## Overview of mean nearest-neighbour distance, work function and density of states near the Fermi level in films with (10-11) faces

Values of mean nearest-neighbour distance, work function and density of states near the Fermi level were calculated for 14 films with (10-11) faces using PBEsol in the unnamed code and are tabulated here.

```
crystal           crystal structure                     film  mean nearest-neighbour distance (Å)  work function (eV)  DOS within 0.2 eV of the Fermi level (states/eV per atom)
ThCu2(10-11)                      –  10 Å, Cu at the surface                                 2.61                 3.2                                                       0.83
Co2Ni2Cu(10-11)                R-3m                    8.5 Å                                 2.38                 4.7                                                       1.19
Mg3Al2B10(10-11)                  –  11 Å, Al at the surface                                 1.94                 4.4                                                       0.24
ZrB2(10-11)                       –  13 Å, Zr at the surface                                 2.02                 4.2                                                       0.22
Ni4Pd(10-11)                   R-3m                    6.6 Å                                 2.39                 4.9                                                       1.66
MgB2(10-11)                       –  11 Å, Mg at the surface                                 1.94                 3.6                                                       0.27
Zr3O2(10-11)                   R-3c                    9.2 Å                                 2.17                 3.0                                                       0.59
Ir3W(10-11)                P6_3/mmc                   16.1 Å                                 2.65                 5.0                                                       0.73
Ti3Sn(10-11)               P6_3/mmc                    3.4 Å                                 2.63                 3.8                                                       1.58
Ni2Cu3(10-11)                  R-3m                    4.3 Å                                 2.37                 4.8                                                       1.11
NbCo6Ge6(10-11)              P6/mmm                    7.5 Å                                 2.38                 4.9                                                       0.78
Ta6V7(10-11)                   R-3m                   12.8 Å                                 2.57                 4.1                                                       1.17
VB2(10-11)                   P6/mmm                   15.6 Å                                 1.88                 4.8                                                       0.37
Ta2N(10-11)                   P-31m                    6.7 Å                                 2.07                 3.7                                                       0.72
```

Ranked by mean nearest-neighbour distance, the crystals largely follow the same ranking in density of states near the Fermi level, but the match is not exact. The tendency does not hold for Ir3W(10-11) and Co2Ni2Cu(10-11). Although Ir3W(10-11) has a larger mean nearest-neighbour distance (2.65 Å against 2.38 Å), its density of states near the Fermi level is lower (0.73 states/eV per atom against 1.19 states/eV per atom).

A close match in mean nearest-neighbour distance (2.61 Å for ThCu2(10-11), 2.63 Å for Ti3Sn(10-11)) does not carry over to density of states near the Fermi level, which is 0.83 states/eV per atom for ThCu2(10-11) and 1.58 states/eV per atom for Ti3Sn(10-11). At 2.65 Å, the mean nearest-neighbour distance of Ir3W(10-11) is the largest in the set. The mean nearest-neighbour distance of VB2(10-11), 1.88 Å, is the smallest.